**Point defects in crystals that contain silicon: calculated maximum atomic spin moment and maximum gap near the Fermi level**

Collected here are the maximum atomic spin moment and maximum gap near the Fermi level of 11 point defects in crystals that contain silicon. None of the values is taken from experiment, since each was obtained in a PW91 calculation with SIESTA 5.4.2. As a preliminary step, the crystal structures had been relaxed with PBEsol, and these structures were then used unchanged.

```
crystal	crystal structure	defect	max. spin moment of an atom (μB)	max. gap near the Fermi level (eV)
SiGe3N4O2	P1	Ge vacancy (site 3 of 3), cell of 29 atoms	0.948	2.3
Si5GeN8	Pm	Si vacancy (site 4 of 5), cell of 27 atoms	0.835	2.9
LiSiBO4	I-4	Si vacancy, cell of 34 atoms	0.822	5.2
SiO2	Ima2	12.5% N	0.706	4.8
Si3N4	P31c	close pair of C dopants, cell of 28 atoms	0.657	2.9
ZrHfSi2O8	I-4	N-doped, cell of 24 atoms	0.640	2.6
TiSi3O8	Immm	As-doped, cell of 36 atoms	0.634	0.6
Si3Ge3N8	R3	C-doped, cell of 28 atoms	0.627	1.4
Si2GeN4	Cc	C-doped, cell of 28 atoms	0.504	1.7
Ge2SiN4	Cc	N interstitial, cell of 29 atoms	0.389	0.9
Si2GeSnO8	Cmmm	Bi-doped, cell of 48 atoms	0.185	0.9
```

The maximum gap near the Fermi level spans a range from 0.6 eV for As-doped TiSi3O8 up to 5.2 eV for the Si vacancy in LiSiBO4. The maximum atomic spin moment and the maximum gap near the Fermi level broadly rise together: crystals whose maximum atomic spin moment is larger usually also have a larger maximum gap near the Fermi level.

One pair that departs from this trend is the Ge vacancy in SiGe3N4O2 and SiO2 with 12.5% N. Although the maximum atomic spin moment of the Ge vacancy in SiGe3N4O2 is larger (0.948 μB compared with 0.706 μB), its maximum gap near the Fermi level of 2.3 eV is smaller than the 4.8 eV found for SiO2 with 12.5% N. Although the maximum atomic spin moment is almost identical for the Si vacancy in Si5GeN8 (0.835 μB) and the Si vacancy in LiSiBO4 (0.822 μB), their maximum gap near the Fermi level differs markedly, at 2.9 eV against 5.2 eV.